### Crystals of two elements: degree of spin polarisation near the Fermi level and net spin moment per atom

I ran RPBE calculations in PySCF for 6 crystals of two elements. The table gives their degree of spin polarisation near the Fermi level and net spin moment per atom. I took structures that had already been relaxed with PBE.

```
crystal	degree of spin polarisation (%)	net moment per atom (μB)
ErSb (rock salt)	96	1.4
FeNi3 (Cu3Au type)	59	1.2
CrB2 (P6/mmm)	53	0.5
FePt3 (Cu3Au type)	29	1.1
FeCo3 (Cu3Au type)	67	1.9
FePd3 (Cu3Au type)	43	1.1
```

The highest degree of spin polarisation near the Fermi level belongs to ErSb, with 96 %. The lowest belongs to FePt3, with 29 %. Crystals with a higher degree of spin polarisation near the Fermi level mostly have a larger net spin moment per atom as well. It is a tendency, not a strict rule. Against this, CrB2 has a higher degree of spin polarisation near the Fermi level than FePt3 (53 % against 29 %). Its net spin moment per atom, 0.5 μB, is smaller than that of FePt3, 1.1 μB.